## Lattice parameter a and Poisson's ratio of crystals with the zinc-blende structure

For 19 crystals with the zinc-blende structure I calculated the lattice parameter a and Poisson's ratio with MACE-MPA-0 in MACE 0.3.16. The results are in the table that follows. Unlike the calculated columns, the mean atomic mass needs nothing beyond the formula.

```
crystal,a (Å),mean atomic mass (u),Poisson's ratio
CdS,5.9479,72,0.3736
BAs,4.8062,43,0.3021
BP,4.5285,21,0.2382
ZnS,5.4477,49,0.3092
ZnTe,6.2051,96,0.3067
CuO,4.5273,40,0.4593
SrO,5.6640,52,0.3829
BSb,5.3013,66,0.3106
HfN,4.8527,96,0.3233
CdTe,6.6536,120,0.3400
ScN,4.9024,29,0.3691
CuBr,5.7466,72,0.3602
GaAs,5.7391,72,0.2806
InP,5.9792,73,0.3178
HgTe,6.6685,164,0.3307
GaSb,6.2032,96,0.2800
CdO,5.1503,64,0.4064
InAs,6.1954,95,0.3275
AlAs,5.7185,51,0.3188
```

- No crystal in the table exceeds CuO in Poisson's ratio (0.4593), and none falls below BP (0.2382).
- Within this table, the lattice parameter a does not follow the Poisson's ratio in either direction.
- BAs and ZnTe differ little in Poisson's ratio (0.3021 versus 0.3067) and clearly in lattice parameter a (4.8062 Å versus 6.2051 Å).
- In BP 0.2382, BAs 0.3021, BSb 0.3106, where a single element is replaced by the next one down its group each time, the Poisson's ratio increases throughout.